Listed below are 6 crystals that contain arsenic together with their effective hole mass, effective electron mass and minimum direct gap. These values were obtained from calculations with r2SCAN performed in VASP 6.6.1. The calculations used structures that had previously been relaxed with rev-vdW-DF2.

<table>
<tr><th>crystal</th><th>structure</th><th>hole mass (mₑ)</th><th>electron mass (mₑ)</th><th>minimum direct gap (eV)</th></tr>
<tr><td>GaInAsCl</td><td>R3m</td><td>0.294</td><td>0.565</td><td>1.5</td></tr>
<tr><td>AlInAsCl</td><td>R3m</td><td>0.775</td><td>0.520</td><td>1.7</td></tr>
<tr><td>ScInAsCl</td><td>R3m</td><td>1.219</td><td>1.134</td><td>1.7</td></tr>
<tr><td>Al2B2AsN3</td><td>P-6m2</td><td>0.183</td><td>0.184</td><td>0.8</td></tr>
<tr><td>Ga2B2AsN3</td><td>P-6m2</td><td>0.214</td><td>0.208</td><td>0.9</td></tr>
<tr><td>HgAsI2N</td><td>Amm2</td><td>0.769</td><td>0.832</td><td>1.5</td></tr>
</table>

A tendency was apparent for the effective hole mass to be larger in crystals whose minimum direct gap was larger. A mean effective hole mass of 0.763 mₑ was found for the 3 crystals that contain indium, and one of 0.389 mₑ for the rest.